# A look at minimum direct gap, volume per atom, maximum zone-centre phonon frequency without LO shift and minimum optical phonon frequency in crystals that contain magnesium

Using SIESTA and WC, we calculated the minimum direct gap, volume per atom, maximum zone-centre phonon frequency without LO shift and minimum optical phonon frequency for 8 crystals that contain magnesium, and the table shows the results.

| crystal | minimum direct gap (eV) | volume per atom (Å³) | max. phonon at Γ, no LO shift (cm⁻¹) | min. optical phonon at Γ (cm⁻¹) |
|---|---|---|---|---|
| MgSc2S4 (spinel) | 1.444 | 21.39 | 363.3 | 81.50 |
| MgS (P6_3mc) | 3.281 | 23.12 | 395.9 | 67.81 |
| CaMg2BiP (P3m1) | 0.604 | 25.53 | 291.3 | 104.59 |
| MgHfN2 (I4_1/amd) | 0.687 | 11.14 | 569.7 | 130.10 |
| MgTe (P6_3mc) | 2.434 | 34.00 | 289.4 | 19.19 |
| MgO2 (Pa-3) | 3.833 | 9.62 | 890.7 | 214.83 |
| CaMgAsI (Pmm2) | 1.408 | 35.70 | 342.6 | 19.36 |
| MgSe (wurtzite) | 2.554 | 26.75 | 290.0 | 60.71 |

In this set, the minimum direct gap does not follow the volume per atom in any obvious way. No crystal in the table exceeds the minimum direct gap of MgO2, at 3.833 eV, and none falls below that of CaMg2BiP, at 0.604 eV.